Below are 14 crystals of space group R3m that contain arsenic with their elastic constant C13, elastic constant C11 and elastic constant C12. Each value was computed in UPET at the PET-OMat-S level.

| crystal | C13 (GPa) | C11 (GPa) | C12 (GPa) |
|---|---|---|---|
| VInAsN | 17 | 73 | 32.86 |
| Ga2In3Sb4As | 21 | 72 | 27.07 |
| In5As4P | 26 | 91 | 31.46 |
| In5As3P2 | 27 | 94 | 32.57 |
| Al5Sb3AsP | 28 | 102 | 34.80 |
| Al3Ga4As7 | 29 | 122 | 37.36 |
| Al4GaSb2As3 | 29 | 102 | 33.58 |
| Al2Ga3As4P | 31 | 126 | 38.69 |
| Al4CoAs4Se | 31 | 118 | 44.02 |
| MgGeAsP | 31 | 57 | 55.59 |
| In4As2PN | 36 | 92 | 40.01 |
| CrCuAsI | 43 | 75 | 33.72 |
| MgRhAs2 | 50 | 67 | 89.69 |
| GaB3As2N2 | 55 | 109 | 285.41 |

Of all entries, GaB3As2N2 shows the highest elastic constant C12, 285.41 GPa. At the other end is Ga2In3Sb4As, with 27.07 GPa. In most cases, where the elastic constant C13 is higher, the elastic constant C12 is higher. Compare CrCuAsI and Al2Ga3As4P. CrCuAsI has the higher elastic constant C13, 43 GPa against 31 GPa. Its elastic constant C12, 33.72 GPa, is still lower than the 38.69 GPa of Al2Ga3As4P. One more exception concerns In5As4P and VInAsN. The elastic constant C13 is 26 GPa for In5As4P and 17 GPa for VInAsN, so it is higher for In5As4P. The elastic constant C12 is 31.46 GPa for In5As4P and 32.86 GPa for VInAsN. So In5As4P has the lower elastic constant C12 here as well. Split the table by whether the crystals contain nitrogen. The 3 that do have a mean elastic constant C12 of 119.43 GPa. The others have 41.69 GPa.